Here we look at 12 films that contain cobalt. For each of them the table gives the maximum atomic spin moment and surface energy, calculated with PBE in GPAW.

| crystal | crystal structure | film | max. spin moment of an atom (μB) | surface energy (J/m²) |
|---|---|---|---|---|
| FeCo2Pt3(010) | C2/m | 7.6 Å | 3.1 | 2.107 |
| Co2Ru(0001) | CdI2 type | 18.7 Å | 1.6 | 2.316 |
| MnCoSi(100) | Pnma | 11.4 Å | 3.4 | 2.185 |
| CoNi3B2(110) | Fmm2 | 5.4 Å | 1.0 | 2.416 |
| AlCoNi(110) | half-Heusler | 5.8 Å | 1.3 | 1.434 |
| ScHfCo2(110) | Heusler | 8.9 Å | 0.3 | 1.749 |
| CoCuAg(010) | P2_1/m | 5.4 Å | 1.8 | 1.520 |
| FeCoB(110) | Fmmm | 3.6 Å | 2.5 | 2.512 |
| FeCoNi(100) | I4mm | 3.7 Å | 2.9 | 2.353 |
| CoAg(10-10) | R-3m | 5.5 Å | 1.8 | 1.099 |
| CoCu2(110) | fluorite | 5.9 Å | 1.7 | 1.124 |
| Al2CoRh(110) | P4/mmm | 8.3 Å | 0.5 | 1.936 |

In this table the maximum atomic spin moment and the surface energy show no clear relation to each other. The maximum atomic spin moment ranges from 0.3 μB for ScHfCo2(110) to 3.4 μB for MnCoSi(100). The mean maximum atomic spin moment is 2.8 μB for the 3 crystals that contain iron, and 1.5 μB for those that do not.